# Table of band gap and ionisation energy for films with (110) faces

Below you'll find 19 films with (110) faces with their band gap and ionisation energy. These are calculated values. The method was HSE06, run in VASP. The geometries come from an earlier relaxation with r2SCAN. That is not the method behind the values here.

<table>
<tr><th>crystal</th><th>crystal structure</th><th>film</th><th>band gap (eV)</th><th>ionisation energy (eV)</th></tr>
<tr><td>V2Zn2O7(110)</td><td>C2/m</td><td>10.1 Å</td><td>3.84</td><td>8.68</td></tr>
<tr><td>NiAsO4(110)</td><td>I4_1md</td><td>13.2 Å</td><td>1.27</td><td>8.61</td></tr>
<tr><td>ThSiO4(110)</td><td>I4_1/amd</td><td>7.6 Å</td><td>5.67</td><td>8.05</td></tr>
<tr><td>Ag2O3(110)</td><td>Fdd2</td><td>12.1 Å</td><td>0.90</td><td>7.04</td></tr>
<tr><td>InAgSe2(110)</td><td>I-42d</td><td>8.6 Å</td><td>1.99</td><td>6.26</td></tr>
<tr><td>CuBr(110)</td><td>zinc blende</td><td>8.1 Å</td><td>2.89</td><td>6.23</td></tr>
<tr><td>HgS(110)</td><td>zinc blende</td><td>16.7 Å</td><td>1.04</td><td>6.08</td></tr>
<tr><td>Al7As5P2(110)</td><td>–</td><td>14 Å, P at the surface</td><td>1.51</td><td>5.82</td></tr>
<tr><td>CuI(110)</td><td>zinc blende</td><td>6.3 Å</td><td>2.11</td><td>5.78</td></tr>
<tr><td>AlN(110)</td><td>rock salt</td><td>15.7 Å</td><td>2.48</td><td>5.43</td></tr>
<tr><td>CdGeAs2(110)</td><td>I-42d</td><td>8.6 Å</td><td>1.24</td><td>5.39</td></tr>
<tr><td>Al7Sb2As5(110)</td><td>–</td><td>14 Å, Sb at the surface</td><td>0.99</td><td>5.20</td></tr>
<tr><td>PbSe(110)</td><td>rock salt</td><td>13.2 Å</td><td>1.51</td><td>5.02</td></tr>
<tr><td>GaSb(110)</td><td>zinc blende</td><td>6.6 Å</td><td>0.67</td><td>4.98</td></tr>
<tr><td>ScInN2(110)</td><td>P4/mmm</td><td>6.8 Å</td><td>0.56</td><td>4.13</td></tr>
<tr><td>ScN(110)</td><td>zinc blende</td><td>8.6 Å</td><td>2.29</td><td>4.13</td></tr>
<tr><td>ScNiSb(110)</td><td>half-Heusler</td><td>12.8 Å</td><td>0.47</td><td>3.95</td></tr>
<tr><td>ThPdSn(110)</td><td>half-Heusler</td><td>14.2 Å</td><td>0.34</td><td>3.61</td></tr>
<tr><td>NbN(110)</td><td>I4_1md</td><td>5.1 Å</td><td>0.60</td><td>3.10</td></tr>
</table>

- The largest band gap belongs to ThSiO4(110), with 5.67 eV. The smallest belongs to ThPdSn(110), with 0.34 eV.
- Crystals with a larger band gap mostly have a higher ionisation energy as well. It is a tendency, not a strict rule.
- ScN(110) is one case that doesn't fit. Its band gap of 2.29 eV is larger than the 0.90 eV of Ag2O3(110). Its ionisation energy of 4.13 eV is lower than the 7.04 eV of Ag2O3(110).
- Averaged over the 4 crystals that contain oxygen, the band gap is 2.92 eV. For the rest it is 1.38 eV.